The values below are volume per atom and effective hole mass of 6 crystals that contain strontium, computed with PBE+D3 as implemented in VASP 6.6.1.

```
crystal   structure  volume per atom (Å³)  hole mass (mₑ)
Sr2HgP2        Ibam                  27.1            0.31
Sr2CdP2        Ibam                  26.9            0.40
Sr2ZnP2        Ibam                  24.6            0.41
SrS       rock salt                  27.2            0.53
SrSnO3         Pnma                  13.6            2.03
SrLaGaO4       I4mm                  13.4            2.37
```

The effective hole mass ranges from 0.31 mₑ for Sr2HgP2 to 2.37 mₑ for SrLaGaO4. Where the effective hole mass is larger, the volume per atom is usually smaller. Compare SrS and Sr2CdP2: the effective hole mass is 0.53 mₑ for SrS and 0.40 mₑ for Sr2CdP2, yet the volume per atom of SrS, 27.2 Å³, is larger than that of Sr2CdP2, 26.9 Å³. For the 3 crystals that contain phosphorus, the mean effective hole mass comes to 0.37 mₑ. The remaining crystals average 1.64 mₑ.